## Calculated electron affinity, ionisation energy, minimum direct gap and energy above the bulk for single layers

Below, the electron affinity, ionisation energy, minimum direct gap and energy above the bulk are listed for 13 single layers. These values were obtained from calculations with rev-vdW-DF2 in Quantum ESPRESSO 7.5.

\begin{tabular}{lrrrr}
\hline
crystal & electron affinity (eV) & ionisation energy (eV) & minimum direct gap (eV) & energy above the bulk (J/m²) \\
\hline
Mg2H2O3 & 1.490 & 3.98 & 2.5 & 0.397 \\
SiC & 2.646 & 5.16 & 2.5 & 0.451 \\
MgSn2O3 & 2.877 & 4.96 & 2.2 & 0.244 \\
AgPb4ClO4 & 2.974 & 5.67 & 2.8 & 0.473 \\
MoS2 & 4.416 & 6.16 & 1.7 & 0.371 \\
La2GeBr2 & 4.471 & 4.88 & 0.5 & 0.187 \\
La2GeI2 & 4.619 & 5.01 & 0.4 & 0.216 \\
MgIn2Se4 & 4.801 & 5.50 & 0.7 & 0.243 \\
Ge2Sb2Se5 & 4.863 & 5.48 & 0.7 & 0.317 \\
Sc2Ge2Se5 & 5.088 & 6.07 & 1.0 & 0.283 \\
CoIrCl6 & 5.403 & 6.51 & 1.1 & 0.231 \\
TiS2 & 6.201 & 6.94 & 1.0 & 0.351 \\
HfSnS4 & 6.462 & 6.73 & 0.9 & 0.282 \\
\hline
\end{tabular}

Where the minimum direct gap is larger, the energy above the bulk is mostly higher too. An exception is seen with CoIrCl6 and Ge2Sb2Se5: CoIrCl6 has the larger minimum direct gap (1.1 eV against 0.7 eV), yet its energy above the bulk (0.231 J/m²) is lower than that of Ge2Sb2Se5 (0.317 J/m²).

A further exception is found for MgSn2O3 and TiS2: MgSn2O3 has the larger minimum direct gap (2.2 eV against 1.0 eV), yet its energy above the bulk is lower than that of TiS2 (0.244 J/m² against 0.351 J/m²). The 4 crystals that contain germanium have a mean energy above the bulk of 0.251 J/m², and the others one of 0.338 J/m². The highest energy above the bulk in the table is found for AgPb4ClO4 (0.473 J/m²), and the lowest for La2GeBr2 (0.187 J/m²).